**Table of change in volume per atom, substitution energy and distance to the site's neighbours: point defects in crystals that contain arsenic**

The table below lists the change in volume per atom, substitution energy and distance to the site's neighbours of 9 point defects in crystals that contain arsenic, all calculated with PET-OMAD-S in UPET.

| crystal | crystal structure | defect | change in volume (%) | substitution energy (eV) | mean distance to neighbours (Å) |
|---|---|---|---|---|---|
| ZnSnAs2 | I-42d | Cu-doped, cell of 32 atoms | -0.8 | 0.7 | 2.36 |
| ZrTiAs2 | P-6m2 | P-doped, cell of 32 atoms | -0.5 | -0.3 | 2.69 |
| MgGeAs2 | I-42d | Ag-doped, cell of 40 atoms | -0.4 | 1.5 | 2.55 |
| Ga3Sb2As | P3m1 | Sn-doped, +3% biaxial strain in the (0001) plane, cell of 24 atoms | 0.1 | 0.7 | 2.60 |
| Al4AsP3 | R3m | Ge-doped, cell of 32 atoms | 0.3 | 1.7 | 2.43 |
| Cd2AsP3 | C2 | In-doped, cell of 24 atoms | 0.5 | 0.4 | 2.65 |
| Ga2In5As5P2 | R3m | Ge-doped, cell of 42 atoms | 0.7 | 1.3 | 2.53 |
| La2Zn2SbAsO2 | P4mm | Cd-doped, cell of 32 atoms | 0.9 | 0.2 | 2.87 |
| GaIn2As3 | P3m1 | Sb-doped, cell of 36 atoms | 1.2 | 0.5 | 2.75 |

There is a general tendency in the table for a higher substitution energy to go with a smaller distance to the site's neighbours, although it does not hold for every pair. Ag-doped MgGeAs2 goes against this: its substitution energy is higher than that of Cu-doped ZnSnAs2 (1.5 eV against 0.7 eV), yet its distance to the site's neighbours is larger (2.55 Å against 2.36 Å). Averaged over the 3 crystals that contain phosphorus, the substitution energy is 1.1 eV. For the remainder the average is 0.6 eV.